# Data on maximum gap near the Fermi level and change in volume per atom for point defects in crystals that contain silicon

Calculations with r2SCAN in VASP gave the maximum gap near the Fermi level and change in volume per atom shown here for 7 point defects in crystals that contain silicon.

| crystal | crystal structure | defect | max. gap near the Fermi level (eV) | change in volume (%) |
|---|---|---|---|---|
| SiO2 | P4_12_12 | 12.5% Sb | 3.111 | 6.92 |
| MgSiN2 | R-3m | Au-doped, cell of 28 atoms | 2.917 | 4.12 |
| Si | diamond | 1.85% Sb | 0.774 | 0.95 |
| Si9Ge | R3m | P-doped, cell of 30 atoms | 0.745 | -0.66 |
| Si4Ge3Sn | Cm | Sb-doped, cell of 32 atoms | 0.459 | 0.15 |
| Si3Ge | P3m1 | Ga-doped, cell of 36 atoms | 0.341 | 0.03 |
| Mg2Si | antifluorite | P-doped, cell of 24 atoms | 0.248 | -1.00 |

The largest maximum gap near the Fermi level in the table belongs to SiO2 with 12.5% Sb (3.111 eV), the smallest maximum gap near the Fermi level to P-doped Mg2Si (0.248 eV). Where the change in volume per atom is larger, the maximum gap near the Fermi level is mostly larger as well. Against the trend, Sb-doped Si4Ge3Sn, although its change in volume per atom (0.15 %) is larger than that of P-doped Si9Ge (-0.66 %), has a maximum gap near the Fermi level of 0.459 eV, which is smaller than the 0.745 eV of P-doped Si9Ge. For the 3 entries that contain germanium, the mean maximum gap near the Fermi level is 0.515 eV, compared with 1.762 eV for all other entries.